**Crystals that contain oxygen: calculated band gaps**

The table lists the band gaps of 7 crystals that contain oxygen, calculated at the LAK level with VASP. The geometries used here were obtained from an earlier relaxation with rev-vdW-DF2. The mean atomic mass is fixed by the chemical formula and therefore does not depend on the calculations.

| crystal | structure | band gap (eV) | mean atomic mass (u) |
|---|---|---|---|
| WSiGe2O8 | P3 | 3.3 | 40.4 |
| WMoO6 | Pmc2_1 | 1.8 | 47.0 |
| Ti2GePbO6 | P4mm | 1.9 | 47.2 |
| Sr2TaBiO6 | Pmm2 | 2.1 | 66.1 |
| CdSn3O4 | Cm | 1.2 | 66.6 |
| CuPbO2 | P4/nmm | 0.0 | 75.7 |
| TaPb2BiO6 | Pmm2 | 1.7 | 90.0 |

The data indicate an inverse tendency: where the mean atomic mass is higher, the band gap is mostly smaller. A counterexample is given by Sr2TaBiO6 and WMoO6. With a mean atomic mass of 66.1 u, Sr2TaBiO6 exceeds WMoO6 (47.0 u) in this respect, but its band gap, 2.1 eV, is larger than the 1.8 eV found for WMoO6. The mean band gap is 1.2 eV for the 3 crystals that contain lead and 2.1 eV for all others.